# Exercise: comparing distance to the site's neighbours and change in volume per atom across point defects in crystals that contain oxygen

Let us work through a set of 7 point defects in crystals that contain oxygen. Their distance to the site's neighbours and change in volume per atom were calculated with SevenNet at the SevenNet-l3i5 level and are listed below.

| crystal | crystal structure | defect | mean distance to neighbours (Å) | change in volume (%) |
|---|---|---|---|---|
| ZrHfO4 | Cmmm | Cu-doped, cell of 24 atoms | 2.06 | -2.2 |
| ZnIn4CdO8 | F-43m | 12.5% N | 2.19 | 0.8 |
| In2O3 | R-3c | 3.57% Li | 2.33 | 0.2 |
| Ta2O5 | Pmmn | 5% As | 2.38 | 4.2 |
| ZrMnO3 | R3c | Bi-doped, cell of 40 atoms | 2.41 | 2.3 |
| LuVO4 | I4_1/a | 12.5% Se | 2.46 | 13.9 |
| K2O | antifluorite | Cl-doped, cell of 24 atoms | 3.09 | 5.3 |

As a rule, change in volume per atom and distance to the site's neighbours move together in this table. A larger change in volume per atom tends to come with a larger distance to the site's neighbours, though not in every case. Compare ZnIn4CdO8 with 12.5% N and In2O3 with 3.57% Li. ZnIn4CdO8 with 12.5% N has the larger change in volume per atom, 0.8 % against 0.2 %. But its distance to the site's neighbours, 2.19 Å, is smaller than the 2.33 Å of In2O3 with 3.57% Li. Of all the crystals listed, LuVO4 with 12.5% Se has the largest change in volume per atom, 13.9 %, while Cu-doped ZrHfO4 has the smallest, -2.2 %.